Calculated mean nearest-neighbour distance and degree of spin polarisation near the Fermi level are given for 10 crystals that contain oxygen. The calculations were done with PBEsol in VASP.

```
crystal             mean nearest-neighbour distance (Å)  degree of spin polarisation (%)
V2SeO2 (I4_1md)                                   1.977                               28
Sr2FeCoO6 (P4/mmm)                                2.039                               56
Fe3SeO6 (R3)                                      1.912                               19
CrPtO2 (R-3m)                                     1.968                                1
TaFeSn2O6 (Fm-3m)                                 2.145                                3
Y2AlRuO6 (P4/mmm)                                 2.016                               12
FeSbO3 (R3c)                                      1.958                               46
Fe2BiPO6 (R3m)                                    1.813                               99
Y2Cr2S3O3 (P-4m2)                                 2.176                               92
LiNiO2 (P-4m2)                                    1.846                               34
```

No clear tendency links the mean nearest-neighbour distance to the degree of spin polarisation near the Fermi level in these data. Compare CrPtO2 and FeSbO3. Their mean nearest-neighbour distance is close (1.968 Å, 1.958 Å). Their degree of spin polarisation near the Fermi level clearly differs (1 %, 46 %). The degree of spin polarisation near the Fermi level ranges from 1 % for CrPtO2 to 99 % for Fe2BiPO6.